Change in volume per atom and distance to the site's neighbours for a set of point defects in crystals that contain antimony

This section reports the change in volume per atom and distance to the site's neighbours of 17 point defects in crystals that contain antimony. The values were computed at the PET-OMat-S level using UPET.

| crystal | crystal structure | defect | change in volume (%) | mean distance to neighbours (Å) |
|---|---|---|---|---|
| Ga3Sb2P | P3m1 | 8.33% Ge | 0.7 | 2.60 |
| Y4Sb2S3 | P-6m2 | 16.7% Ge | -0.7 | 2.97 |
| GaInSbAs | Pmm2 | Sn-doped, cell of 32 atoms | 1.8 | 2.79 |
| FeSb3 | Im-3 | Ge-doped, cell of 32 atoms | -0.7 | 2.34 |
| Al2Ga3InSb6 | P3m1 | Pb-doped, cell of 36 atoms | 2.1 | 2.97 |
| GaCdSbSe | R3m | 25% Ag | -1.3 | 2.68 |
| BiSbO4 | C2/c | 25% Pb | 1.0 | 2.31 |
| In4Sb3As | P3m1 | Sn-doped, cell of 32 atoms | 0.5 | 2.84 |
| Al4GaSbAs4 | R3m | Ge-doped, cell of 30 atoms | 0.0 | 2.45 |
| Al7Sb3As4 | R3m | Se-doped, cell of 42 atoms | -1.0 | 2.59 |
| CdSnSbP | R3m | Se-doped, cell of 28 atoms | 1.5 | 2.79 |
| InSb | zinc blende | Si-doped, cell of 32 atoms | -1.0 | 2.67 |
| Ti4Sb3 | I-43d | Sn-doped, cell of 28 atoms | 0.0 | 2.86 |
| Al3SbAs2 | Imm2 | Ge-doped, cell of 30 atoms | -1.3 | 2.48 |
| AuSnSb | P2_13 | Ge-doped, cell of 24 atoms | -1.2 | 2.70 |
| HgGeSb2 | R3m | Si-doped, cell of 28 atoms | -2.7 | 2.52 |
| La2Sb | I4/mmm | 25% Ge, +1.6% biaxial strain in the (001) plane | -1.6 | 3.30 |

The distance to the site's neighbours ranges from 2.31 Å for BiSbO4 with 25% Pb to 3.30 Å for La2Sb with 25% Ge. The change in volume per atom and the distance to the site's neighbours appear to vary independently of each other within this set.